The table lists the mean nearest-neighbour distance, basal-plane Drude plasma energy and density of states near the Fermi level of 7 crystals of space group I4/mmm that contain silicon, as calculated at the PBE level with VASP 6.6.1.

```
crystal	mean nearest-neighbour distance (Å)	basal-plane Drude plasma energy (eV)	DOS within 0.2 eV of the Fermi level (states/eV per atom)
HfMo2Si2	2.508	5.3	0.952
LuOs2Si2	2.549	4.4	0.604
LuNi2Si2	2.437	4.5	0.601
CaNi2Si2	2.468	5.3	0.595
YPd2Si2	2.550	4.5	0.497
LaRu2Si2	2.569	3.3	0.452
MoSi2	2.605	2.1	0.086
```

Where the mean nearest-neighbour distance is larger, the basal-plane Drude plasma energy is mostly lower. Not every pair fits. For HfMo2Si2 the mean nearest-neighbour distance is 2.508 Å and the basal-plane Drude plasma energy is 5.3 eV. For LuNi2Si2 they are 2.437 Å and 4.5 eV. The basal-plane Drude plasma energy of HfMo2Si2 is higher, although its mean nearest-neighbour distance is larger.